Calculated values of formation energy and mean nearest-neighbour distance are given for 7 crystals that contain tungsten. All calculations were carried out in UPET 0.3.1 at the PET-OMat-S level.

| crystal | structure | formation energy (eV/atom) | mean nearest-neighbour distance (Å) |
|---|---|---|---|
| In2WMoAs2 | C2/m | 0.2777 | 2.75 |
| AgW4 | Fmmm | 0.2559 | 2.74 |
| TiAl4W | F222 | -0.1381 | 2.69 |
| Co4Ni3W | P-4m2 | 0.0105 | 2.50 |
| CoWSi | Pnma | -0.4110 | 2.35 |
| WS3 | ReO3 type | -0.0027 | 2.34 |
| HfTa2WMo2C6 | Pm | -0.3245 | 2.19 |

The lowest formation energy was calculated for CoWSi, -0.4110 eV/atom, whereas In2WMoAs2 reaches the highest formation energy in the set, 0.2777 eV/atom. When the crystals are compared in pairs, the one with the higher formation energy usually also has the larger mean nearest-neighbour distance. Compare Co4Ni3W and TiAl4W: the formation energy is higher for Co4Ni3W (0.0105 eV/atom against -0.1381 eV/atom), whereas the mean nearest-neighbour distance of Co4Ni3W is smaller (2.50 Å against 2.69 Å). This does not follow the tendency.